Calculated elastic constant C12 and density for crystals of space group Pa-3

The numbers below are calculated, not measured: elastic constant C12 and density for 8 crystals of space group Pa-3, obtained with PET-OMat-S+D3(BJ) in UPET 0.3.1.

\begin{tabular}{lrr}
\hline
crystal & C12 (GPa) & density (g/cm³) \\
\hline
ScHO2 & 111 & 3.66 \\
AlAs & 46 & 4.07 \\
SrTe2 & 22 & 4.77 \\
GaAs & 38 & 5.72 \\
InAs & 37 & 6.10 \\
BeTe2 & 45 & 6.61 \\
LuHO2 & 126 & 8.71 \\
TlHO2 & 101 & 9.10 \\
\hline
\end{tabular}

If you sort by density, TlHO2 comes out on top with 9.10 g/cm³ and ScHO2 at the bottom with 3.66 g/cm³. For these crystals, knowing the density doesn't tell you much about the elastic constant C12. The series AlAs 4.07 g/cm³, GaAs 5.72 g/cm³, InAs 6.10 g/cm³ swaps a single element for the next one down its group, and the density increases every time. The mean density is 7.16 g/cm³ for the 3 crystals that contain oxygen and 5.45 g/cm³ for all the others.